## Substitution energy and change in volume per atom of nitrogen-doped crystals

For 15 nitrogen-doped crystals, the substitution energy and change in volume per atom were calculated with SevenNet-l3i5 in SevenNet, and the results are collected in the table.

| crystal | crystal structure | defect | substitution energy (eV) | change in volume (%) |
|---|---|---|---|---|
| Si | diamond | N-doped, cell of 54 atoms | 1.5 | -1.66 |
| ThB2C | R-3m | N-doped, cell of 24 atoms | 1.1 | -0.87 |
| ZnCuO2 | P3m1 | N-doped, cell of 36 atoms | 3.7 | -0.55 |
| LaRh3B | Pm-3m | N-doped, cell of 40 atoms | 1.3 | -0.25 |
| IrO2 | P4_2/mnm | N-doped, cell of 24 atoms | 2.5 | -0.21 |
| Y2CO | R-3m | N-doped, cell of 28 atoms | 3.3 | -0.20 |
| TiTa2C3 | C2/m | N-doped, −0.75% biaxial strain in the (11-20) plane, cell of 24 atoms | -0.7 | -0.19 |
| Mg3ZnO4 | P2_1/m | N-doped, cell of 32 atoms | 4.5 | -0.03 |
| TaAlPb2O6 | P4/mmm | N-doped, cell of 30 atoms | 4.5 | 0.08 |
| MgZn2O3 | P3m1 | N-doped, cell of 24 atoms | 5.2 | 0.26 |
| RuO2 | rutile | N-doped, cell of 24 atoms | 2.8 | 0.33 |
| SrRuO3 | Imma | N-doped, cell of 30 atoms | 2.9 | 0.47 |
| ScZnGaO4 | R3m | N-doped, cell of 28 atoms | 5.2 | 0.52 |
| Sr3Ti2SnO9 | P4/mmm | N-doped, cell of 30 atoms | 4.9 | 0.72 |
| La3YO6 | P3m1 | N-doped, cell of 30 atoms | 5.3 | 0.94 |

Of the crystals in the table, N-doped La3YO6 has the highest substitution energy at 5.3 eV, and N-doped TiTa2C3 has the lowest, at -0.7 eV. On the whole, the change in volume per atom and the substitution energy rise together: where the change in volume per atom is larger, the substitution energy is mostly higher too. N-doped TiTa2C3 and N-doped ZnCuO2 go against this tendency. The change in volume per atom of N-doped TiTa2C3 is larger (-0.19 % against -0.55 %), while its substitution energy is lower: -0.7 eV against 3.7 eV. On average, the substitution energy is 4.1 eV for the 11 crystals that contain oxygen and 0.8 eV for the rest. Defect energies here are for neutral defects, with atoms exchanged with the pure elements.